Calculated minimum direct gaps of crystals that contain sulfur

Using VASP with PBEsol, we obtained the minimum direct gaps of 17 crystals that contain sulfur, listed below. Unlike the other columns, the mean atomic mass follows from the composition.

| crystal | structure | mean atomic mass (u) | minimum direct gap (eV) |
|---|---|---|---|
| B2CS | R3m | 16.4 | 2.78 |
| SrS | rock salt | 59.8 | 2.76 |
| Ba2MgS3 | P-3m1 | 65.9 | 2.31 |
| Mg5Cd3S8 | P222 | 44.7 | 2.30 |
| MgZn5S6 | P3m1 | 45.3 | 2.15 |
| BiSI | Pnma | 122.6 | 1.69 |
| Ca2Zr2S3O3 | Fmm2 | 40.7 | 1.30 |
| Cd3PbSe2S2 | Cm | 95.8 | 1.26 |
| Rb2Pd3S4 | Fmmm | 68.7 | 1.20 |
| Zn2SO | Cm | 44.7 | 1.20 |
| NaSbS2 | R-3m | 52.2 | 1.15 |
| BaPtS3 | P6_3/mmc | 85.7 | 0.77 |
| BeHgS2 | P6_3mc | 68.4 | 0.76 |
| ZnCd6Te6S | Cm | 109.8 | 0.58 |
| Cd2Pb3SeS4 | R3m | 105.4 | 0.55 |
| TlAgS | Pnma | 114.8 | 0.29 |
| Pb3Se2S | P-3m1 | 135.3 | 0.18 |

The mean atomic mass and the minimum direct gap broadly move in opposite directions: where the mean atomic mass is higher, the minimum direct gap is mostly smaller. An exception appears for BiSI and BeHgS2, where BiSI has the higher mean atomic mass (122.6 u against 68.4 u) but a larger minimum direct gap (1.69 eV against 0.76 eV). The mean minimum direct gap comes to 2.25 eV across the 3 crystals that contain magnesium, and to 1.18 eV across the others.